The table lists the volume per atom and minimum direct gap of 18 crystals of space group Pnma, calculated with PBE in VASP. Unlike the other columns, the mean atomic mass is not a result of the calculations but of the formula.

<table>
<tr><th>crystal</th><th>volume per atom (Å³)</th><th>mean atomic mass (u)</th><th>minimum direct gap (eV)</th></tr>
<tr><td>Li3PO4</td><td>10.11</td><td>14</td><td>5.833</td></tr>
<tr><td>ScHO2</td><td>10.11</td><td>19</td><td>4.628</td></tr>
<tr><td>MnO2</td><td>10.22</td><td>29</td><td>0.806</td></tr>
<tr><td>LaScO3</td><td>13.57</td><td>46</td><td>3.916</td></tr>
<tr><td>SrSnO3</td><td>13.79</td><td>51</td><td>1.787</td></tr>
<tr><td>WPb2O5</td><td>14.97</td><td>85</td><td>1.771</td></tr>
<tr><td>Li2HClO</td><td>15.10</td><td>13</td><td>5.222</td></tr>
<tr><td>LaYO3</td><td>15.47</td><td>55</td><td>4.451</td></tr>
<tr><td>KClO4</td><td>16.25</td><td>23</td><td>5.567</td></tr>
<tr><td>CuAgS</td><td>18.57</td><td>68</td><td>0.569</td></tr>
<tr><td>Sc2Se3</td><td>21.40</td><td>65</td><td>0.236</td></tr>
<tr><td>CuBiS2</td><td>22.54</td><td>84</td><td>0.652</td></tr>
<tr><td>AgSe</td><td>23.32</td><td>93</td><td>0.459</td></tr>
<tr><td>Sr2ZnS3</td><td>24.04</td><td>56</td><td>2.432</td></tr>
<tr><td>SrSnS3</td><td>24.46</td><td>61</td><td>0.835</td></tr>
<tr><td>Sc2PbSe4</td><td>25.10</td><td>88</td><td>1.334</td></tr>
<tr><td>TlAgTe</td><td>29.05</td><td>147</td><td>0.680</td></tr>
<tr><td>BaBr2</td><td>35.45</td><td>99</td><td>4.417</td></tr>
</table>

Minimum direct gap: maximum 5.833 eV (Li3PO4), minimum 0.236 eV (Sc2Se3). In most cases, the crystal with the larger minimum direct gap has the lower mean atomic mass. BaBr2 and MnO2 go against this. BaBr2 has the larger minimum direct gap (4.417 eV against 0.806 eV), yet its mean atomic mass is higher: 99 u against 29 u. Another exception follows from the values. Minimum direct gap: Sc2PbSe4 1.334 eV, Sc2Se3 0.236 eV. Mean atomic mass: Sc2PbSe4 88 u, Sc2Se3 65 u. Thus Sc2PbSe4 has the larger minimum direct gap of the two, while its mean atomic mass is higher. Mean minimum direct gap: 3.776 eV for the 9 crystals that contain oxygen, 1.290 eV for the rest.